Computed net spin moments per atom for crystals that contain calcium

We calculate the net spin moments per atom of 12 crystals that contain calcium with r2SCAN, using VASP, and collect the results in the table below. The mean atomic mass is fixed by the formula and needs no calculation.

| crystal | structure | net moment per atom (μB) | mean atomic mass (u) |
|---|---|---|---|
| CaFe2Si4O12 | C2 | 0.53 | 24.01 |
| CaVO3 | cubic perovskite | 0.19 | 27.80 |
| Ca3Mn2O7 | Cmc2_1 | 0.50 | 28.51 |
| Ca2Mn3O8 | C2/m | 0.69 | 28.69 |
| Ca2Mn2O5 | Pbam | 0.89 | 30.00 |
| Ca2Co2O5 | Pbam | 0.55 | 30.89 |
| CaMnO2 | Pmmn | 1.25 | 31.75 |
| Ca2FePbO6 | I4/m | 0.39 | 43.92 |
| Sr2CaRu3O9 | P4/mmm | 0.42 | 44.17 |
| CaNbFePbO6 | F-43m | 0.50 | 49.20 |
| CaFePbBiO6 | F-43m | 0.49 | 60.81 |
| CaMn2Se3 | P-3m1 | 1.67 | 64.48 |

CaMn2Se3 has the largest net spin moment per atom in the table (1.67 μB), and CaVO3 has the smallest net spin moment per atom (0.19 μB). No consistent trend links the mean atomic mass to the net spin moment per atom among the crystals listed.